Calculated maximum shift of a host atom, outward shift of the neighbours and gap between filled and empty levels, point defects in crystals that contain bromine

This table holds maximum shift of a host atom, outward shift of the neighbours and gap between filled and empty levels of 7 point defects in crystals that contain bromine. None of it is measured. I calculated everything with LDA in CP2K.

```
crystal    crystal structure                                             defect  max. shift of a host atom (Å)  mean outward shift of neighbours (Å)  gap between filled and empty levels (eV)
Bi2I5Br                   Cm   Br-on-I antisite (site 1 of 3), cell of 24 atoms                            0.1                                 -0.01                                       2.0
Sn2I3Br                 P3m1                 I-on-Br antisite, cell of 24 atoms                            0.1                                  0.07                                       1.5
BiBrO                 P4/nmm                       Bi vacancy, cell of 23 atoms                            0.2                                  0.22                                       0.0
Ti2BrN2Cl                R3m                 N-on-Cl antisite, cell of 24 atoms                            0.2                                  0.03                                       0.1
CdSbS2Br                C2/m                       Br vacancy, cell of 29 atoms                            0.3                                  0.28                                       0.0
Hg3Te2Br2              I2_13                Br-on-Te antisite, cell of 28 atoms                            0.4                                  0.22                                       0.0
MoTe4Br                    –  Te vacancy (site 1 of 4), sheet, cell of 35 atoms                            0.6                                 -0.23                                       0.7
```

Crystals with a larger outward shift of the neighbours mostly have a smaller gap between filled and empty levels. Compare the Br-on-I antisite in Bi2I5Br and the Te vacancy in MoTe4Br. The outward shift of the neighbours of the Br-on-I antisite in Bi2I5Br is larger (-0.01 Å against -0.23 Å), but its gap between filled and empty levels, 2.0 eV, is larger than that of the Te vacancy in MoTe4Br, 0.7 eV.